The following table summarises minimum direct gap, ionisation energy and mean nearest-neighbour distance for 11 films with (11-20) faces. The values were computed in VASP 6.6.1 at the PBE level.

| crystal | crystal structure | film | minimum direct gap (eV) | ionisation energy (eV) | mean nearest-neighbour distance (Å) |
|---|---|---|---|---|---|
| KBrO3(11-20) | R3m | 6.0 Å | 4.68 | 6.77 | 1.90 |
| YAlO3(11-20) | R-3c | 8.0 Å | 3.88 | 6.37 | 1.95 |
| Mg2ZnCdS4(11-20) | P3m1 | 4.0 Å | 3.03 | 6.45 | 2.35 |
| ZnTe(11-20) | wurtzite | 8.7 Å | 1.99 | 5.39 | 2.62 |
| GaInAsP(11-20) | R3m | 4.1 Å | 1.87 | 5.33 | 2.41 |
| B2SbAs(11-20) | R3m | 3.6 Å | 1.45 | 5.13 | 2.05 |
| Ga2SbP(11-20) | R3m | 8.3 Å | 1.07 | 4.86 | 2.45 |
| Ga2SbAs(11-20) | P3m1 | 6.3 Å | 0.96 | 5.00 | 2.52 |
| CdSnSbP(11-20) | R3m | 8.7 Å | 0.63 | 4.87 | 2.59 |
| ZnSnBi2(11-20) | R3m | 4.7 Å | 0.59 | 4.42 | 2.79 |
| Al2Ga2AsP3(11-20) | R3m | 5.9 Å | 0.54 | 5.47 | 2.37 |

- A general tendency is seen: as the ionisation energy becomes higher, the minimum direct gap mostly becomes larger too.
- An exception is seen for Al2Ga2AsP3(11-20) and Ga2SbP(11-20): Al2Ga2AsP3(11-20) has the higher ionisation energy of the two (5.47 eV against 4.86 eV), yet its minimum direct gap is smaller (0.54 eV against 1.07 eV).
- Among the 4 crystals that contain phosphorus, the minimum direct gap averages 1.03 eV, against 2.37 eV among the others.